Crystals of four elements: Poisson's ratio, volume per atom and Debye temperature

Using UPET 0.3.1 at the PET-OMat-S level, we calculated the Poisson's ratio, volume per atom and Debye temperature of 13 crystals of four elements. The values are listed below. These results do not show whether each crystal can be made, and a number of them are purely hypothetical.

| crystal | Poisson's ratio | volume per atom (Å³) | elastic Debye temperature (K) |
|---|---|---|---|
| YSc3InN5 (Cmmm) | 0.2191 | 12.6 | 669 |
| ZnBe3SeS3 (R3m) | 0.2343 | 16.6 | 505 |
| Zr2FeRuSe2 (R3m) | 0.2409 | 17.8 | 386 |
| HfWMo2N4 (P2/m) | 0.2481 | 10.5 | 602 |
| TaVWC2 (R3m) | 0.2818 | 11.6 | 484 |
| LiMgCo12P8 (P-6m2) | 0.2838 | 11.3 | 571 |
| Zn2Pb2As3P (C2) | 0.2853 | 26.9 | 221 |
| Hg2GeSnAs4 (I-4) | 0.3149 | 28.2 | 200 |
| MnFeNi3Cu3 (P-4m2) | 0.3183 | 11.6 | 400 |
| Ga2In2BiAs3 (P3m1) | 0.3191 | 29.0 | 190 |
| SrTiCuH6 (F-43m) | 0.3222 | 11.7 | 384 |
| ZnHg4Te3S2 (R3m) | 0.3287 | 31.4 | 156 |
| TaNb4W2Mo3 (Amm2) | 0.3565 | 17.0 | 314 |

At the top of the range for Poisson's ratio is TaNb4W2Mo3, with 0.3565. At the bottom is YSc3InN5, with 0.2191. The Poisson's ratio and the Debye temperature broadly move in opposite directions. A crystal with a higher Poisson's ratio will usually have a lower Debye temperature, though not always. Compare LiMgCo12P8 with Zr2FeRuSe2: LiMgCo12P8 has the higher Poisson's ratio (0.2838 against 0.2409) but the higher Debye temperature (571 K against 386 K). MnFeNi3Cu3 and Ga2In2BiAs3 have nearly the same Poisson's ratio (0.3183 and 0.3191), but clearly different values of Debye temperature: 400 K and 190 K.